### Crystals that contain magnesium: volume per atom, density and band gap

Values of volume per atom, density and band gap for 10 crystals that contain magnesium are given below. They were calculated with CP2K at the PBE level. Mean atomic masses are given from the formula and are not calculation results. The calculated volumes are from PBE. They are usually slightly larger than measured, so the densities are slightly low.

```
crystal             volume per atom (Å³)  density (g/cm³)  band gap (eV)  mean atomic mass (u)
MgSiO3 (R3c)                       8.671             3.84          4.924                    20
Mg2ZrSiO6 (R3)                    10.353             4.23          4.603                    26
MgGeN2 (R3m)                      12.554             4.13          0.000                    31
SrMgHfTiO6 (Pmmm)                 12.761             5.65          2.008                    43
BaMgF4 (R-3m)                     15.453             4.26          5.219                    40
MgAl10In (C2/m)                   17.877             3.17          0.000                    34
Mg3SeS2 (Immm)                    19.247             3.11          2.012                    36
MgZn2Cd2Se5 (C2/m)                21.779             5.91          0.000                    77
MgHf (WC type)                    22.412             7.51          0.000                   101
Mg4Te3Se (P-4m2)                  33.226             3.49          1.899                    70
```

Crystals with a higher mean atomic mass mostly have a larger volume per atom as well. Compare SrMgHfTiO6 with MgAl10In. The mean atomic mass is 43 u for SrMgHfTiO6 and 34 u for MgAl10In. The volume per atom is 12.761 Å³ for SrMgHfTiO6 and 17.877 Å³ for MgAl10In, so SrMgHfTiO6 has the smaller volume per atom despite its higher mean atomic mass. The largest volume per atom is found for Mg4Te3Se, with 33.226 Å³. The smallest is found for MgSiO3, with 8.671 Å³.